Density and mean nearest-neighbour distance across crystals of space group P3m1 that contain carbon

For 6 crystals of space group P3m1 that contain carbon we calculated the density and mean nearest-neighbour distance with PET-OMat-S in UPET 0.3.1, and the results are gathered in the table below.

```
crystal    density (g/cm³)  mean nearest-neighbour distance (Å)
Si5GeSnC5            4.234                                1.954
Zr3Ti3C4             5.423                                2.190
Ge5C                 5.225                                2.248
Sn5C                 5.648                                2.558
Si5C                 2.505                                2.133
Si3SnC2              3.946                                1.997
```

Sorting the table by density shows the mean nearest-neighbour distance mostly rising with it, so crystals with a higher density usually have a larger mean nearest-neighbour distance. Si5GeSnC5 and Si5C break the pattern: Si5GeSnC5 has the higher density of the two (4.234 g/cm³ versus 2.505 g/cm³), and still its mean nearest-neighbour distance (1.954 Å) is smaller than that of Si5C (2.133 Å). Of all the crystals in the table, Sn5C has the highest density at 5.648 g/cm³, while Si5C has the lowest at 2.505 g/cm³.